Calculated minimum direct gap, mean nearest-neighbour distance, layer spacing and interlayer binding energy for a set of sheets that contain bismuth

Listed below are 6 sheets that contain bismuth together with their minimum direct gap, mean nearest-neighbour distance, layer spacing and interlayer binding energy. These quantities were computed with rev-vdW-DF2, and the calculations were run in VASP.

```
crystal                                 form  minimum direct gap (eV)  mean nearest-neighbour distance (Å)  layer spacing (Å)  binding energy of the two layers (J/m²)
SnBiSbS4                  parallel, S over S                    0.838                               2.7835             13.608                                    0.169
Bi2S3                    parallel, S over Bi                    0.850                               2.7889              9.504                                    0.264
Ge2BiSbSe5           turned 180°, Se over Sb                    0.352                               2.8246             16.320                                    0.313
BiSbSe3                 parallel, Se over Sb                    0.514                               2.8768              9.889                                    0.287
Bi2Te2Se                parallel, Te over Bi                    0.651                               3.0357             10.427                                    0.285
SnBiSbTe4   turned 180°, Te over a deeper Te                    0.494                               3.0961             14.158                                    0.329
```

A higher interlayer binding energy is, for the most part, accompanied by a smaller minimum direct gap. Bi2S3 and SnBiSbS4 do not follow the tendency. The interlayer binding energy is 0.264 J/m² for Bi2S3 and 0.169 J/m² for SnBiSbS4, so higher for Bi2S3, while the minimum direct gap of Bi2S3 (0.850 eV) is larger than that of SnBiSbS4 (0.838 eV).